The mean nearest-neighbour distance and surface energy of films that contain tantalum from calculation

The following table gives 18 films that contain tantalum together with their mean nearest-neighbour distance and surface energy, as obtained from MACE-MPA-0 calculations run in MACE.

```
crystal	crystal structure	film	mean nearest-neighbour distance (Å)	surface energy (J/m²)
TiTaNbC3(110)	I4mm	6.6 Å	2.15	2.0
Ta2O5(010)	Pmmn	19.7 Å	1.94	0.7
TaAlO4(110)	I4_1md	6.9 Å	1.89	1.1
TaNb2C3(001)	I4/mmm	6.7 Å	2.19	1.8
TaW(010)	Cmmm	13.8 Å	2.77	2.8
TaSiC2(11-20)	R3m	9.6 Å	1.90	1.6
TaC(11-20)	WC type	10.7 Å	2.19	2.3
TaNbP2(010)	Pmm2	14.9 Å	2.49	2.4
ZrTa2C3(010)	Pmmn	4.6 Å	2.15	2.0
Ta2NbSi6(001)	C222	6.6 Å	2.62	2.0
TaCu(11-20)	R-3m	9.7 Å	2.65	1.8
TaNbC2(11-20)	R-3m	9.4 Å	2.17	2.6
TiTaWC3(11-20)	P3m1	9.2 Å	2.11	2.6
TaWN2(11-20)	P3m1	6.1 Å	1.98	1.1
Ta2W(110)	P4/mmm	9.2 Å	2.76	2.6
TaNb3O8(100)	Cmmm	6.9 Å	1.96	0.9
TaNbAsP(010)	Imm2	6.9 Å	2.51	2.2
TaN(10-10)	P-62m	16.3 Å	2.06	1.7
```

Of all the crystals in the table, TaW(010) has the largest mean nearest-neighbour distance, at 2.77 Å, and TaAlO4(110) the smallest mean nearest-neighbour distance, at 1.89 Å. A higher surface energy and a larger mean nearest-neighbour distance tend to go together in these crystals, even if not every crystal fits the pattern. TiTaWC3(11-20) and TaCu(11-20) are an example that does not fit. Although the surface energy of TiTaWC3(11-20) is higher (2.6 J/m², versus 1.8 J/m² for TaCu(11-20)), its mean nearest-neighbour distance is smaller (2.11 Å, versus 2.65 Å).